This table holds volume per atom, effective electron mass and minimum direct gap of 14 crystals of three elements, each computed with LDA using CP2K 2026.2.

| crystal | structure | volume per atom (Å³) | electron mass (mₑ) | minimum direct gap (eV) |
|---|---|---|---|---|
| Al4GaN5 | R3m | 10.38 | 0.372 | 3.5 |
| V2ZnO6 | C2/m | 10.39 | 2.277 | 2.1 |
| ZrSiC2 | R3m | 12.82 | 0.473 | 0.9 |
| CdSnF4 | R-3m | 14.11 | 0.535 | 3.1 |
| Na4GeO3 | Cc | 14.34 | 1.711 | 2.1 |
| Pb2OF2 | C2/m | 18.54 | 0.711 | 2.7 |
| Mo2Se3S | Imm2 | 18.99 | 0.535 | 1.1 |
| SiGeS4 | P-4m2 | 20.15 | 0.372 | 1.4 |
| Zn2SeS | R3m | 20.23 | 0.130 | 1.4 |
| Ga3AsP2 | Cm | 20.50 | 0.158 | 1.0 |
| Al5Ga3As8 | P3m1 | 22.27 | 0.116 | 0.9 |
| Mg2SeS | Cm | 24.11 | 0.206 | 2.6 |
| Al2TeSe | P6_3mc | 27.06 | 0.406 | 1.2 |
| Bi2Te2S | R3m | 29.83 | 0.107 | 0.4 |

- As a rule, though not without exceptions, a crystal with a larger effective electron mass has a smaller volume per atom.
- Pb2OF2 and Al4GaN5 run against this: Pb2OF2 has the larger effective electron mass (0.711 mₑ against 0.372 mₑ), yet its volume per atom is larger, 18.54 Å³ against 10.38 Å³.
- The effective electron mass spans 0.107 mₑ (Bi2Te2S) to 2.277 mₑ (V2ZnO6).
- The mean effective electron mass is 1.566 mₑ among the 3 crystals that contain oxygen and 0.310 mₑ among the rest.